**Data memo: band gaps of crystals of space group P3m1 that contain tin**

The table lists the band gaps of 13 crystals of space group P3m1 that contain tin, calculated with MS2 in GPAW. Structural relaxation was done separately, with r2SCAN, prior to these calculations. The column for mean atomic mass follows directly from each formula and involves no calculation of the crystal.

| crystal | mean atomic mass (u) | band gap (eV) |
|---|---|---|
| TiSn3O8 | 44.3 | 2.84 |
| SiGeSn | 73.1 | 0.00 |
| Ge3Sn | 84.1 | 0.00 |
| TiSiSn2O8 | 36.8 | 3.48 |
| GeSn | 95.7 | 0.00 |
| Si5Ge4Sn3C4 | 52.2 | 0.00 |
| Ga5GeSn2 | 82.3 | 0.00 |
| TiSi2SnO8 | 29.2 | 3.92 |
| Si5SnC6 | 27.6 | 1.08 |
| Si3Sn | 50.7 | 0.29 |
| Si2GeSn | 61.9 | 0.21 |
| SiSn5 | 103.6 | 0.00 |
| SiSn | 73.4 | 0.55 |

As a rule, the mean atomic mass is lower for the crystals whose band gap is larger. The tendency does not hold for SiSn and Si5Ge4Sn3C4. Although SiSn has the larger band gap, 0.55 eV against 0.00 eV, its mean atomic mass of 73.4 u is higher than the 52.2 u of Si5Ge4Sn3C4.